### Minimum direct gaps, crystals of space group Ibam

Listed below are 10 crystals of space group Ibam. Their minimum direct gaps were calculated in VASP with mBJ. The structures used had been relaxed with PBEsol. Unlike the other columns, mean atomic mass follows directly from the formula.

| crystal | minimum direct gap (eV) | mean atomic mass (u) |
|---|---|---|
| CuAg3S2 | 1.7 | 75 |
| InAg3S2 | 0.8 | 84 |
| Na2CaSe2 | 4.1 | 49 |
| Ba2ZnSb2 | 1.0 | 117 |
| Na2MgSe2 | 4.0 | 46 |
| Ag3AuS2 | 0.8 | 97 |
| LiAg3S2 | 2.3 | 66 |
| NaAg3S2 | 2.2 | 68 |
| Na2ZnSe2 | 3.7 | 54 |
| Na2CdSe2 | 2.9 | 63 |

Crystals that contain selenium (4 of them) average 3.7 eV in minimum direct gap, against 1.5 eV for the others. Mostly, a crystal with a higher mean atomic mass has a smaller minimum direct gap. Against the trend, Ba2ZnSb2 has a higher mean atomic mass than InAg3S2, 117 u against 84 u, while its minimum direct gap of 1.0 eV is larger than the 0.8 eV of InAg3S2.